Table of maximum atomic spin moments, crystals of space group P4mm

The table lists 15 crystals of space group P4mm with their maximum atomic spin moments, calculated with LAK in VASP. The calculations used structures previously relaxed with PBEsol. The column of mean atomic mass was obtained from the formula alone.

| crystal | mean atomic mass (u) | max. spin moment of an atom (μB) |
|---|---|---|
| Na2Mn2CS | 33 | 2.06 |
| AlCoNiCu | 52 | 1.96 |
| Fe4CoNi3 | 57 | 2.89 |
| Fe2Co3Ni3 | 58 | 3.06 |
| Na2Mn2SbAs | 59 | 3.95 |
| Co3Ni3Cu2 | 60 | 1.98 |
| BiFeO3 | 63 | 4.10 |
| FeCoBi2O6 | 63 | 4.16 |
| AlGaCoPd | 66 | 1.14 |
| Al3CoPtRu | 73 | 0.85 |
| Ce2AsICl2 | 92 | 1.12 |
| Co3Ni3Pt2 | 93 | 2.11 |
| Co3Cu3Pt2 | 95 | 2.13 |
| Fe2Ni3Pt3 | 109 | 3.44 |
| Fe2Pd3Pt3 | 127 | 3.55 |

The maximum atomic spin moment does not follow the mean atomic mass in any clear way here. The largest maximum atomic spin moment in the table is found for FeCoBi2O6 (4.16 μB), the smallest for Al3CoPtRu (0.85 μB).